The table lists the mean nearest-neighbour distance, elastic constant C11, elastic constant C44 and density of 10 crystals that contain copper, calculated with SevenNet-0 in SevenNet.

| crystal | structure | mean nearest-neighbour distance (Å) | C11 (GPa) | C44 (GPa) | density (g/cm³) |
|---|---|---|---|---|---|
| ScCuSe2 | R-3m | 2.397 | 62.1 | 0.6 | 4.3 |
| Fe2Co3Cu3 | P4mm | 2.428 | 205.9 | 82.2 | 8.7 |
| LiCuSi | P-62m | 2.456 | 122.3 | 35.0 | 3.9 |
| Al4Ni3Cu | P4/mmm | 2.506 | 174.2 | 38.3 | 5.8 |
| Al2CoCu | Heusler | 2.513 | 161.4 | 40.9 | 6.0 |
| AlCu2Ru | F-43m | 2.555 | 185.4 | 57.7 | 8.3 |
| TiNbAl5Cu2Rh5 | P4mm | 2.585 | 180.4 | 37.7 | 7.8 |
| Al2CuPt | P4/mmm | 2.650 | 196.1 | 27.3 | 9.2 |
| Fe2Co3Cu2Pt7 | P4mm | 2.651 | 287.4 | 68.9 | 15.4 |
| Cs2CuAsI6 | Fm-3m | 3.133 | 11.6 | 8.5 | 5.0 |

The density and the elastic constant C11 mostly rise together across the table. Cs2CuAsI6 and LiCuSi run against this tendency: Cs2CuAsI6 has the higher density (5.0 g/cm³ against 3.9 g/cm³), yet its elastic constant C11 is lower, 11.6 GPa against 122.3 GPa. At 287.4 GPa, the elastic constant C11 of Fe2Co3Cu2Pt7 is the highest in the set, and at 11.6 GPa, that of Cs2CuAsI6 is the lowest.